Below are effective electron mass and band gap of 8 sheets that contain antimony, all computed with PBE in GPAW. The structures used here were relaxed with PBEsol in advance.

```
crystal	electron mass (mₑ)	band gap (eV)
Bi2Sb2Te5Se	0.10	0.68
ScSbSe3	0.21	1.21
Sb2Te2S	0.12	0.88
Hg2Sb2Se5S	0.17	0.72
HgSbS3	0.39	1.28
HgSbSe3	0.14	0.61
GaIn2Sb3S9	0.19	1.05
HgSbSe2S	0.22	0.80
```

Band gap ranges from 0.61 eV for HgSbSe3 to 1.28 eV for HgSbS3. Crystals with a larger effective electron mass mostly have a larger band gap as well. Compare Hg2Sb2Se5S with Sb2Te2S. With 0.17 mₑ, Hg2Sb2Se5S has the larger effective electron mass (against 0.12 mₑ), yet its band gap of 0.72 eV is smaller than the 0.88 eV of Sb2Te2S. For the 5 crystals that contain selenium, the mean band gap comes to 0.80 eV. The remaining crystals give 1.07 eV.